### Progress table: mean nearest-neighbour distance and density of crystals that contain gold

The table below lists the mean nearest-neighbour distance and density I have calculated so far for 7 crystals that contain gold, using PET-OMAD-S in UPET. Mean atomic masses follow from the formulas alone. They are not output of the calculations.

| crystal | structure | mean atomic mass (u) | mean nearest-neighbour distance (Å) | density (g/cm³) |
|---|---|---|---|---|
| Au10SbAs | R32 | 181 | 2.88 | 17.0 |
| AgAu2 | Immm | 167 | 2.84 | 16.5 |
| AuPd | R-3m | 152 | 2.80 | 16.1 |
| LiAuSb | P4/nmm | 109 | 2.77 | 8.2 |
| Au2Cl3 | R-3c | 100 | 2.59 | 7.6 |
| Al3Au | Fm-3m | 69 | 2.79 | 6.9 |
| Ca2AuN | Cmcm | 73 | 2.49 | 6.3 |

I find the largest mean nearest-neighbour distance for Au10SbAs, at 2.88 Å, and the smallest mean nearest-neighbour distance for Ca2AuN, at 2.49 Å. I see a general tendency for a larger mean nearest-neighbour distance to go with a higher density. The trend fails for Al3Au and LiAuSb. Al3Au leads in mean nearest-neighbour distance, 2.79 Å to 2.77 Å, and yet its density of 6.9 g/cm³ is lower than the 8.2 g/cm³ of LiAuSb. The mean nearest-neighbour distance of AuPd, 2.80 Å, is close to that of Al3Au, 2.79 Å. The density is not, since I get 16.1 g/cm³ and 6.9 g/cm³.